Poisson's ratio, longitudinal speed of sound, density and elastic constant C11, calculated for crystals that contain ruthenium

Calculated values of Poisson's ratio, longitudinal speed of sound, density and elastic constant C11 are given for 9 crystals that contain ruthenium. The calculations used PET-OMat-S in UPET.

```
crystal	structure	Poisson's ratio	longitudinal speed of sound (km/s)	density (g/cm³)	C11 (GPa)
FeRu3	P6_3/mmc	0.25	6.432	11.5	468.83
NiRu2Mo	P-6m2	0.31	5.937	10.8	379.57
Pd3Ru	Cu3Au type	0.31	4.887	11.7	245.20
TiCoCuRu	P4mm	0.31	5.548	8.7	226.87
Pt3Ru	Cu3Au type	0.35	4.242	18.8	309.43
IrRu3Ge4	R3	0.35	4.580	11.0	250.44
Co2Ni2RuSi10	R3m	0.36	6.445	5.1	205.96
Ni2RuSi6	I4/mmm	0.39	6.292	5.1	207.01
NiRuGe2	P4/mmm	0.41	4.710	9.3	230.72
```

The elastic constant C11 and the density broadly move together: crystals with a higher elastic constant C11 generally have a higher density. For NiRu2Mo and Pd3Ru the order is different: NiRu2Mo has the higher elastic constant C11 (379.57 GPa versus 245.20 GPa), while its density (10.8 g/cm³) is lower than that of Pd3Ru (11.7 g/cm³). Another exception is FeRu3. Although it has a higher elastic constant C11 than Pt3Ru (468.83 GPa compared with 309.43 GPa), its density of 11.5 g/cm³ is lower than the 18.8 g/cm³ found for Pt3Ru. Crystals that contain nickel (4 in the table) average 7.6 g/cm³ in density, and the rest 12.3 g/cm³.